Computed minimum direct gaps across crystals of space group Fm-3m that contain oxygen

Calculations with LDA in FLEUR gave the minimum direct gaps of 11 crystals of space group Fm-3m that contain oxygen, which are listed here. The geometries used here had been relaxed with PBEsol. Unlike the other columns, the mean atomic mass follows directly from the formula.

```
crystal	mean atomic mass (u)	minimum direct gap (eV)
Sr2TaGaO6	52.19	3.93
TaAlGe2O6	44.92	2.02
Ca2AlSbO6	32.49	2.65
Ba2CdWO6	66.69	3.25
Ba2AlSbO6	51.94	1.49
Sr2TiSnO6	43.78	3.16
Sr2AlSbO6	42.00	2.15
TiSnPb2O6	67.70	2.59
K2TaNbO6	44.80	1.75
Ba2CaWO6	59.46	2.81
Ti2SnPbO6	51.76	1.24
```

Sorting by the minimum direct gap does not bring the mean atomic mass into any recognizable order. Averaged over the 3 crystals that contain strontium, the minimum direct gap is 3.08 eV, against 2.23 eV for the rest.